Results for films with (110) faces: ionisation energy, minimum direct gap and electron affinity

The table below lists ionisation energy, minimum direct gap and electron affinity for 10 films with (110) faces, all calculated with PBE+D3(BJ) in CP2K 2026.2.

| crystal | crystal structure | film | ionisation energy (eV) | minimum direct gap (eV) | electron affinity (eV) |
|---|---|---|---|---|---|
| Hg2TeSe(110) | Pmc2_1 | 11.6 Å | 5.091 | 0.395 | 4.7 |
| SiC(110) | zinc blende | 9.3 Å, H-capped | 5.106 | 2.229 | 2.9 |
| GeSn(110) | zinc blende | 10.8 Å, H-capped | 4.435 | 0.518 | 4.0 |
| Ge(110) | diamond | 8.0 Å, H-capped | 4.444 | 1.253 | 3.6 |
| RbKIBr(110) | P4/mmm | 10.6 Å | 5.729 | 4.093 | 1.6 |
| ZnCdTe2(110) | – | 9 Å, Te at the surface | 4.864 | 1.645 | 3.2 |
| InAs(110) | zinc blende | 8.6 Å | 4.884 | 0.811 | 4.1 |
| LiCl(110) | rock salt | 5.4 Å | 6.315 | 4.569 | 1.8 |
| GaP(110) | – | 10 Å, P at the surface | 5.276 | 1.747 | 4.3 |
| CaHF(110) | half-Heusler | 5.7 Å | 4.715 | 4.403 | 0.7 |

The electron affinity is largest for Hg2TeSe(110), at 4.7 eV, and smallest for CaHF(110), at 0.7 eV. Sorting by minimum direct gap mostly sorts by electron affinity in reverse: crystals with a larger minimum direct gap generally show a smaller electron affinity. GaP(110) and GeSn(110) are a case where it does not hold. GaP(110) has 1.747 eV for minimum direct gap and GeSn(110) has 0.518 eV, yet the electron affinity of GaP(110) is larger, at 4.3 eV against 4.0 eV.